Here the calculated formation energy, density and mean nearest-neighbour distance are shown for 10 crystals of space group I4/mmm that contain palladium. The values come from PET-OMat-S calculations carried out in UPET. No calculation is involved in the mean atomic mass, which is obtained from the formula.

| crystal | mean atomic mass (u) | formation energy (eV/atom) | density (g/cm³) | mean nearest-neighbour distance (Å) |
|---|---|---|---|---|
| NaPd3 | 85.6 | 0.00 | 8.76 | 2.830 |
| Fe2Ni5Pd | 63.9 | -0.06 | 9.08 | 2.545 |
| Mn2NiPd | 68.7 | -0.09 | 8.30 | 2.629 |
| HgPd3 | 130.0 | -0.13 | 12.99 | 2.850 |
| PdBi2 | 174.8 | -0.18 | 11.30 | 2.993 |
| Al2Ni5Pd | 56.7 | -0.43 | 7.91 | 2.545 |
| Ti2Pd | 67.4 | -0.46 | 6.93 | 2.749 |
| CaPd2Ge2 | 79.6 | -0.71 | 6.84 | 2.688 |
| CaPd2As2 | 80.6 | -0.73 | 6.87 | 2.677 |
| Cs2HgPdI6 | 133.4 | -0.92 | 4.94 | 3.002 |

Looking at the formation energy column, NaPd3 comes out on top with 0.00 eV/atom and Cs2HgPdI6 at the bottom with -0.92 eV/atom. As a general tendency, the formation energy and the density rise together: crystals whose formation energy is higher usually have a higher density. HgPd3 and NaPd3 are one counterexample. The formation energy of NaPd3 (0.00 eV/atom) is higher than that of HgPd3 (-0.13 eV/atom), but the density of NaPd3 (8.76 g/cm³) is lower than that of HgPd3 (12.99 g/cm³).